### Crystals that contain cobalt: calculated formation energy, maximum atomic spin moment and mean nearest-neighbour distance

For this numerical experiment the formation energy, maximum atomic spin moment and mean nearest-neighbour distance of 13 crystals that contain cobalt were calculated with LDA, using SIESTA 5.4.2, and the results are collected in the following table. The mean atomic mass in the table is not a result of the calculations but follows directly from the chemical formula.

| crystal | formation energy (eV/atom) | max. spin moment of an atom (μB) | mean atomic mass (u) | mean nearest-neighbour distance (Å) |
|---|---|---|---|---|
| CoRu2W (P-6m2) | 0.1585 | 0.898 | 111.2 | 2.55 |
| Co5Cu (C2/m) | 0.0672 | 1.499 | 59.7 | 2.40 |
| Fe4Co3Pt (Im-3m) | 0.0632 | 2.672 | 74.4 | 2.46 |
| CoNiPd2 (Pmmm) | 0.0807 | 1.821 | 82.6 | 2.57 |
| MnFe2Co (P4/mmm) | −0.0499 | 0.000 | 56.4 | 2.39 |
| Co3O4 (Fd-3m) | −1.3687 | 2.150 | 34.4 | 1.88 |
| CoNi2Pt (P2/m) | 0.0058 | 1.528 | 92.8 | 2.51 |
| CoNiPt2 (P3m1) | 0.0512 | 1.839 | 126.9 | 2.48 |
| Fe2CoNi (P2/m) | 0.0369 | 1.899 | 57.3 | 2.41 |
| CoRu2Mo (P-6m2) | 0.1306 | 0.841 | 89.3 | 2.55 |
| InCoCuAu (F-43m) | 0.0867 | 0.577 | 108.6 | 2.65 |
| Co2NiSn (P4/mmm) | 0.0592 | 0.882 | 73.8 | 2.57 |
| FeCo2Ni (P2/m) | −0.0006 | 2.361 | 58.1 | 2.43 |

A general tendency emerges from the data, in that a larger mean nearest-neighbour distance is usually found in crystals with a higher mean atomic mass. An exception to the trend appears when CoNiPt2 is compared with CoNiPd2. The mean atomic mass of CoNiPt2, 126.9 u, is higher than that of CoNiPd2, 82.6 u, and still its mean nearest-neighbour distance is smaller, 2.48 Å against 2.57 Å. Of all the crystals listed, InCoCuAu shows the largest mean nearest-neighbour distance (2.65 Å) and Co3O4 the smallest (1.88 Å).